The table below lists the gap between filled and empty levels and distance to the site's neighbours of 6 titanium-doped crystals, calculated with PBE+D3(BJ) in GPAW 26.7.0.

| crystal | crystal structure | defect | gap between filled and empty levels (eV) | mean distance to neighbours (Å) |
|---|---|---|---|---|
| HfS2 | CdI2 type | Ti-doped, cell of 27 atoms | 0.62 | 2.45 |
| PtSeS | P3m1 | Ti-doped, cell of 24 atoms | 0.11 | 2.58 |
| WMoSe2S2 | P3m1 | Ti-doped, cell of 24 atoms | 0.00 | 2.46 |
| HfSe2 | CdI2 type | Ti-doped, cell of 27 atoms | 0.14 | 2.59 |
| HfSnSe2S2 | Pm | Ti-doped, cell of 24 atoms | 0.00 | 2.53 |
| Sn2SeS3 | P3m1 | Ti-doped, +1% biaxial strain in the (0001) plane, cell of 24 atoms | 0.13 | 2.51 |

The data do not indicate a systematic dependence of the gap between filled and empty levels on the distance to the site's neighbours.